Computed formation energy and mean nearest-neighbour distance in crystals of space group P4/mcc

Here you find 12 crystals of space group P4/mcc with their formation energy and mean nearest-neighbour distance, all calculated with PET-OMat-S using UPET 0.3.1.

<table>
<tr><th>crystal</th><th>formation energy (eV/atom)</th><th>mean nearest-neighbour distance (Å)</th></tr>
<tr><td>Mn4BC</td><td>−0.18</td><td>2.09</td></tr>
<tr><td>TaS4</td><td>−0.55</td><td>2.26</td></tr>
<tr><td>CoW4P</td><td>−0.04</td><td>2.50</td></tr>
<tr><td>Ti4NiP</td><td>−0.63</td><td>2.53</td></tr>
<tr><td>Ta4CoP</td><td>−0.48</td><td>2.57</td></tr>
<tr><td>Nb4CoP</td><td>−0.45</td><td>2.58</td></tr>
<tr><td>TaSe4</td><td>−0.52</td><td>2.63</td></tr>
<tr><td>Hf4CoP</td><td>−0.61</td><td>2.67</td></tr>
<tr><td>Hf4NiP</td><td>−0.63</td><td>2.69</td></tr>
<tr><td>TaTe4</td><td>−0.27</td><td>2.89</td></tr>
<tr><td>NbTe4</td><td>−0.33</td><td>2.90</td></tr>
<tr><td>SbTe4</td><td>0.05</td><td>2.91</td></tr>
</table>

Of all entries, SbTe4 has the largest mean nearest-neighbour distance, at 2.91 Å, and Mn4BC the smallest, at 2.09 Å. The mean nearest-neighbour distance and formation energy columns show no clear relation to each other.